For this exercise we computed the band gap, bulk modulus, shear modulus and Poisson's ratio of 7 crystals that contain oxygen with PBEsol, using VASP, and collected the results in the following table.

```
crystal,band gap (eV),bulk modulus (GPa),shear modulus (GPa),Poisson's ratio
BiO2 (rutile),0.00,133,48,0.34
CsKNb2O6 (P4/mmm),1.38,185,118,0.24
SiGe6O8 (F-43m),2.29,41,23,0.26
AlGaCu2O4 (P-3m1),1.37,174,71,0.32
MgCu3O4 (Pm-3m),0.00,194,64,0.35
AlGaAg2O4 (P-3m1),1.09,163,56,0.35
Zn2GaIn3O8 (R-3m),1.37,155,64,0.32
```

There is a general tendency in the table for the Poisson's ratio to decrease as the band gap increases. Contrary to this tendency, AlGaAg2O4 has a larger band gap than BiO2 (1.09 eV against 0.00 eV), while its Poisson's ratio is higher (0.35 against 0.34). In band gap, CsKNb2O6 and AlGaCu2O4 hardly differ (1.38 eV against 1.37 eV). In Poisson's ratio, however, they do: 0.24 for CsKNb2O6, 0.32 for AlGaCu2O4.

As is usual for PBEsol, the calculated band gaps tend to be smaller than the measured ones.